For 12 crystals of two elements, the elastic constant C44, shear modulus, elastic constant C12 and density were calculated with rev-vdW-DF2 using CP2K 2026.2, and the results are given below.

<table>
<tr><th>crystal</th><th>C44 (GPa)</th><th>shear modulus (GPa)</th><th>C12 (GPa)</th><th>density (g/cm³)</th></tr>
<tr><td>CsH (rock salt)</td><td>5.6</td><td>8</td><td>2</td><td>3.463</td></tr>
<tr><td>RbH (rock salt)</td><td>8.1</td><td>10</td><td>4</td><td>2.691</td></tr>
<tr><td>Rb2Te (antifluorite)</td><td>5.5</td><td>6</td><td>9</td><td>3.203</td></tr>
<tr><td>AlSb (zinc blende)</td><td>36.5</td><td>29</td><td>35</td><td>4.088</td></tr>
<tr><td>ScCd (CsCl type)</td><td>59.0</td><td>33</td><td>62</td><td>5.991</td></tr>
<tr><td>Zr2Si (R-3m)</td><td>71.4</td><td>35</td><td>88</td><td>5.422</td></tr>
<tr><td>HfRu (CsCl type)</td><td>81.7</td><td>102</td><td>110</td><td>13.764</td></tr>
<tr><td>NbB2 (P6/mmm)</td><td>217.5</td><td>200</td><td>118</td><td>6.859</td></tr>
<tr><td>GeO2 (rutile)</td><td>130.4</td><td>129</td><td>133</td><td>5.916</td></tr>
<tr><td>Cu3Pt (Cu3Au type)</td><td>85.2</td><td>56</td><td>152</td><td>12.373</td></tr>
<tr><td>WO2 (P6_3/mmc)</td><td>14.7</td><td>69</td><td>178</td><td>10.443</td></tr>
<tr><td>AlIr (CsCl type)</td><td>130.1</td><td>92</td><td>193</td><td>13.356</td></tr>
</table>

The calculated density was highest for HfRu (13.764 g/cm³) and lowest for RbH (2.691 g/cm³). Crystals with a higher density mostly had a higher elastic constant C12 as well. HfRu was an exception when compared with WO2. Its density was higher, 13.764 g/cm³ against 10.443 g/cm³, and yet its elastic constant C12 was lower, 110 GPa against 178 GPa.